The workflow computed minimum direct gaps for 14 crystals that contain tin. It used r2SCAN as the method and GPAW as the program. The results are collected in the following table. Mean atomic masses are taken from the chemical formulas. They are not outputs of the calculations.

| crystal | structure | mean atomic mass (u) | minimum direct gap (eV) |
|---|---|---|---|
| SnSiO4 | P-3m1 | 35.1 | 2.541 |
| BaSrHfSnO6 | P4/mmm | 61.8 | 2.924 |
| SrCaSn2O6 | Imm2 | 46.1 | 2.963 |
| K2SnI6 | P4/mnc | 106.5 | 0.941 |
| Hf3SnO8 | P2/m | 65.2 | 3.852 |
| SnSeS | Imma | 76.6 | 0.740 |
| MgSn2Pb3Se6 | P3m1 | 113.1 | 0.272 |
| HfGe4SnO8 | P2/m | 51.1 | 1.962 |
| SnPbSeS | Amm2 | 109.2 | 1.088 |
| SrCaHfSnO6 | F-43m | 52.1 | 4.699 |
| Ba3ZrSn2O9 | Cmmm | 59.0 | 3.201 |
| MgSnB2O6 | R-3 | 26.1 | 4.883 |
| SnSiO4 | P2_12_12 | 35.1 | 3.397 |
| BaAg2SnS4 | I222 | 75.0 | 1.277 |

The minimum direct gap ranges from 0.272 eV for MgSn2Pb3Se6 to 4.883 eV for MgSnB2O6. As a rule, the minimum direct gap is smaller in crystals whose mean atomic mass is higher. Hf3SnO8 and SnSiO4 (P-3m1) are an example of an exception. Although the mean atomic mass of Hf3SnO8 is higher, at 65.2 u against 35.1 u, its minimum direct gap is larger, at 3.852 eV against 2.541 eV. Of the crystals in the table, 9 contain oxygen. Their mean minimum direct gap is 3.380 eV. For the rest the mean is 0.864 eV.